The following table collects the calculated substitution energy and distance to the site's neighbours of 12 carbon-doped crystals that contain germanium. The calculations were carried out in GPAW 26.7.0 at the PBEsol level.

| crystal | crystal structure | defect | substitution energy (eV) | mean distance to neighbours (Å) |
|---|---|---|---|---|
| Ge6Te5S | P1 | C-doped, cell of 24 atoms | 4.06 | 2.842 |
| Ge | diamond | C-doped, cell of 32 atoms | 2.16 | 2.082 |
| Si5Ge | C2/m | C-doped, cell of 24 atoms | 1.60 | 2.028 |
| Si3Ge4Sn | Pmm2 | C-doped, cell of 32 atoms | 1.45 | 2.108 |
| SiGe7 | Amm2 | C-doped, cell of 32 atoms | 2.13 | 2.080 |
| SiGe | I-4m2 | C-doped, −0.8% biaxial strain in the (001) plane, cell of 30 atoms | 1.44 | 2.027 |
| Ge2TeS | Cm | C-doped, cell of 32 atoms | 3.84 | 2.806 |
| GeTe | Cm | C-doped, −1.5% biaxial strain in the (11-20) plane, cell of 32 atoms | 4.09 | 2.861 |
| Si5Ge3 | R3m | C-doped, cell of 32 atoms | 1.70 | 2.037 |
| GeSnTe2 | R3m | C-doped, cell of 32 atoms | 4.41 | 2.865 |
| Ge2PBr | – | C-doped, sheet, cell of 32 atoms | 2.35 | 2.049 |
| Si5Ge2 | Imm2 | C-doped, cell of 28 atoms | 1.24 | 1.990 |

The distance to the site's neighbours and the substitution energy tend to rise together across the table. A counterexample is provided by C-doped Si3Ge4Sn and C-doped Ge2PBr. The distance to the site's neighbours is 2.108 Å for C-doped Si3Ge4Sn and 2.049 Å for C-doped Ge2PBr, so that of C-doped Si3Ge4Sn is larger. The substitution energy is 1.45 eV for C-doped Si3Ge4Sn and 2.35 eV for C-doped Ge2PBr, so that of C-doped Si3Ge4Sn is lower.

The 4 crystals that contain tellurium have a mean substitution energy of 4.10 eV. For the remaining crystals the mean is 1.76 eV. The highest substitution energy in the table belongs to C-doped GeSnTe2, with 4.41 eV, and the lowest to C-doped Si5Ge2, with 1.24 eV.

All defects considered are neutral. Their energies are given for exchange of atoms with the pure elements.